Crystals of space group P3m1 that contain sulfur: mean nearest-neighbour distance and density

Calculations with PBE+D3(BJ) in GPAW provided the mean nearest-neighbour distance and density of 13 crystals of space group P3m1 that contain sulfur, which are summarized in the table below. Unlike the other columns, the mean atomic mass is taken from the formula and not from the calculations.

| crystal | mean nearest-neighbour distance (Å) | density (g/cm³) | mean atomic mass (u) |
|---|---|---|---|
| Ti3SeS5 | 2.4236 | 3.850 | 42.54 |
| ZrTi2SeS5 | 2.4746 | 3.998 | 47.36 |
| TiSeS | 2.4508 | 4.559 | 52.97 |
| Zn3SeS2 | 2.3454 | 4.589 | 56.54 |
| TiSn2Se4S2 | 2.6168 | 5.353 | 73.92 |
| TiMo3Se3S5 | 2.4472 | 5.533 | 61.08 |
| ZrHfTeSeS2 | 2.6228 | 6.248 | 90.07 |
| ReMo3Se2S6 | 2.4187 | 6.469 | 68.70 |
| TaVSe2S2 | 2.4543 | 6.582 | 75.66 |
| TaMoSeS3 | 2.4549 | 6.720 | 75.34 |
| HfTiMo2Te4S4 | 2.5529 | 6.721 | 88.07 |
| TaSnSe2S2 | 2.5823 | 6.722 | 86.95 |
| WMoTeSeS2 | 2.4832 | 7.881 | 91.75 |

When the crystals are compared pairwise, the one with the larger mean nearest-neighbour distance mostly has the higher mean atomic mass too. Against this trend, ZrTi2SeS5 has a larger mean nearest-neighbour distance than ReMo3Se2S6 (2.4746 Å versus 2.4187 Å), and still the mean atomic mass of ZrTi2SeS5 is lower: 47.36 u against 68.70 u. The comparison of TiSn2Se4S2 with WMoTeSeS2 also runs against the tendency. Although the mean nearest-neighbour distance of TiSn2Se4S2 is larger (2.6168 Å against 2.4832 Å), its mean atomic mass of 73.92 u is lower than the 91.75 u found for WMoTeSeS2.